## Formation energy and volume per atom in crystals of space group R-3m that contain carbon

For 10 crystals of space group R-3m that contain carbon, the formation energy and volume per atom given below were calculated with PBE using Quantum ESPRESSO 7.5.

| crystal | formation energy (eV/atom) | volume per atom (Å³) |
|---|---|---|
| Ti7CN6 | -1.64 | 9.657 |
| Hf2Ti2CN3 | -1.53 | 10.917 |
| Hf6TaC7 | -0.96 | 12.361 |
| HfTi6C7 | -0.89 | 10.525 |
| ZrNbC2 | -0.79 | 12.066 |
| HfTa2Nb2C5 | -0.72 | 11.476 |
| Ta4NbC5 | -0.65 | 11.212 |
| Al2CS | -0.39 | 12.248 |
| BaC2 | 0.07 | 19.573 |
| B4C3 | 0.23 | 6.344 |

Of the crystals listed, B4C3 has the highest formation energy (0.23 eV/atom) and Ti7CN6 the lowest formation energy (-1.64 eV/atom). Volume per atom and formation energy are not clearly related in these crystals. Averaged over the 3 crystals that contain titanium, the formation energy is -1.35 eV/atom, compared with -0.46 eV/atom for the rest. With PBE, volumes usually come out slightly too large and densities correspondingly slightly too low.